Calculated values for crystals of four elements: transverse speed of sound and longitudinal speed of sound

The table that follows gives calculated values of transverse speed of sound and longitudinal speed of sound for 14 crystals of four elements. All calculations were run in UPET with PET-OMat-S.

```json
[
  {"crystal": "Fe2NiPdB2 (Cm)", "transverse speed of sound (km/s)": 3.0, "longitudinal speed of sound (km/s)": 5.81},
  {"crystal": "InTlCu2Se4 (P222_1)", "transverse speed of sound (km/s)": 1.8, "longitudinal speed of sound (km/s)": 3.52},
  {"crystal": "Rb2KAsF6 (Fm-3m)", "transverse speed of sound (km/s)": 1.9, "longitudinal speed of sound (km/s)": 3.77},
  {"crystal": "MgCr4CuSe8 (F-43m)", "transverse speed of sound (km/s)": 2.2, "longitudinal speed of sound (km/s)": 4.43},
  {"crystal": "Zr2TiPdSi4 (Pm)", "transverse speed of sound (km/s)": 3.0, "longitudinal speed of sound (km/s)": 5.97},
  {"crystal": "MgAg2SiTe4 (I-4)", "transverse speed of sound (km/s)": 1.7, "longitudinal speed of sound (km/s)": 3.39},
  {"crystal": "MgZnCd2Se4 (Pm)", "transverse speed of sound (km/s)": 1.9, "longitudinal speed of sound (km/s)": 3.82},
  {"crystal": "Li2La2Si2Sn (Cmc2_1)", "transverse speed of sound (km/s)": 2.8, "longitudinal speed of sound (km/s)": 4.64},
  {"crystal": "CsRbLa2Si8 (C2)", "transverse speed of sound (km/s)": 2.3, "longitudinal speed of sound (km/s)": 4.50},
  {"crystal": "CoNi12PdPt2 (Fmm2)", "transverse speed of sound (km/s)": 2.5, "longitudinal speed of sound (km/s)": 5.16},
  {"crystal": "TiWSi2Ge2 (F222)", "transverse speed of sound (km/s)": 3.7, "longitudinal speed of sound (km/s)": 6.25},
  {"crystal": "CoNiPdPt (Pmmm)", "transverse speed of sound (km/s)": 2.6, "longitudinal speed of sound (km/s)": 4.71},
  {"crystal": "HgPbSeS (P4/mmm)", "transverse speed of sound (km/s)": 1.6, "longitudinal speed of sound (km/s)": 3.06},
  {"crystal": "Nb3AlPtMo3 (Pmm2)", "transverse speed of sound (km/s)": 2.8, "longitudinal speed of sound (km/s)": 5.47}
]
```

Within this set, TiWSi2Ge2 shows the highest longitudinal speed of sound and HgPbSeS the lowest. A higher transverse speed of sound generally goes along with a higher longitudinal speed of sound in this table. The tendency is not without exceptions. Thus Li2La2Si2Sn has a higher transverse speed of sound than CoNi12PdPt2 (2.8 km/s against 2.5 km/s), yet its longitudinal speed of sound is lower: 4.64 km/s compared with 5.16 km/s.